On the mean nearest-neighbour distance, surface energy and density of states near the Fermi level of films with (100) faces that contain nitrogen

For 7 films with (100) faces that contain nitrogen, the mean nearest-neighbour distance, surface energy and density of states near the Fermi level were calculated in the unnamed code with PBE, and the table collects the results.

```
crystal,crystal structure,film,mean nearest-neighbour distance (Å),surface energy (J/m²),DOS within 0.2 eV of the Fermi level (states/eV per atom)
Ti2Mo2CN(100),I-4m2,4.2 Å,2.026,1.8,0.747
WMoN2(100),Imm2,7.2 Å,2.124,1.9,0.646
HfTi5N6(100),C2/m,6.5 Å,2.095,1.5,0.380
Hf5C2N3(100),R-3m,8.4 Å,2.142,3.4,0.454
ZrHfN(100),Pmn2_1,4.9 Å,2.120,2.2,0.919
TiNb3N4(100),Imm2,7.4 Å,2.109,2.7,0.600
Nb2CN(100),Imm2,7.5 Å,2.141,2.7,0.720
```

In this set, the mean nearest-neighbour distance did not follow the density of states near the Fermi level in any recognisable pattern. For density of states near the Fermi level, the extremes were ZrHfN(100) at 0.919 states/eV per atom and HfTi5N6(100) at 0.380 states/eV per atom.